Listed below are the band gap, lattice parameter a, density and formation energy of 9 crystals of space group P3m1 that contain selenium, as calculated with LDA using CP2K. Band gaps from LDA tend to be smaller than measured band gaps. Calculations with LDA typically give slightly too small volumes and, as a consequence, slightly too high densities.

```
crystal	band gap (eV)	a (Å)	density (g/cm³)	formation energy (eV/atom)
Mg3HgSe2S2	0.9	4.129	4.163	-1.012
ZnCd3Se4	0.5	4.175	5.723	-0.547
MgZn2Se3	1.4	4.017	4.697	-0.826
Mg2ZnCd3Se2S4	1.3	4.075	4.274	-0.879
GaInSe2	0.3	3.848	5.498	-0.505
LaYSe3	1.3	4.623	5.761	-1.863
Cd4HgSe5	0.0	4.275	6.269	-0.459
CdHgSnSe3	0.3	4.288	6.105	-0.232
Al8Te2Se3S3	0.6	3.723	3.461	-0.683
```

The lattice parameter a is largest for LaYSe3 (4.623 Å) and smallest for Al8Te2Se3S3 (3.723 Å). In general, a higher density is accompanied by a larger lattice parameter a.

Counter to this tendency, the lattice parameter a of GaInSe2 (3.848 Å) is smaller than that of Mg3HgSe2S2 (4.129 Å), even though the density of GaInSe2 is higher (5.498 g/cm³ vs 4.163 g/cm³). A mean lattice parameter a of 3.976 Å is obtained for the 3 crystals that contain sulfur, compared with 4.204 Å for the rest.